# Survey of crystals that contain chlorine: mean nearest-neighbour distance, minimum direct gap and density

Each of the 8 crystals that contain chlorine in the table has its mean nearest-neighbour distance, minimum direct gap and density from a calculation with r2SCAN, run in VASP.

```
crystal                     mean nearest-neighbour distance (Å)  minimum direct gap (eV)  density (g/cm³)
NaClO4 (F-43m)                                           1.7106                    5.323             2.13
K3InCl6 (Fm-3m)                                          2.8145                    4.396             2.32
Cs2CdCl4 (I4/mmm)                                        2.8685                    4.187             3.63
Cs2LaAgCl6 (Fm-3m)                                       2.9558                    4.068             3.65
Rb2LaAgCl6 (Fm-3m)                                       2.9338                    4.046             3.23
Cs2SnBr4Cl2 (I4/mmm)                                     2.8344                    1.994             4.07
CsGeCl3 (cubic perovskite)                               2.8513                    0.986             3.55
K2NiCl4 (P4/mmm)                                         2.4840                    0.947             2.33
```

Of all entries, Cs2SnBr4Cl2 shows the highest density and NaClO4 the lowest density. Crystals with a larger mean nearest-neighbour distance mostly have a higher density as well.

Rb2LaAgCl6 and Cs2SnBr4Cl2 go against the tendency. With 2.9338 Å against 2.8344 Å, the mean nearest-neighbour distance of Rb2LaAgCl6 is larger, while its density, 3.23 g/cm³, is lower than that of Cs2SnBr4Cl2, 4.07 g/cm³. Among the 4 crystals that contain caesium, the mean density is 3.73 g/cm³. The other crystals give a mean of 2.50 g/cm³. With almost equal mean nearest-neighbour distances (2.8145 Å and 2.8513 Å), K3InCl6 and CsGeCl3 still differ clearly in density, at 2.32 g/cm³ and 3.55 g/cm³.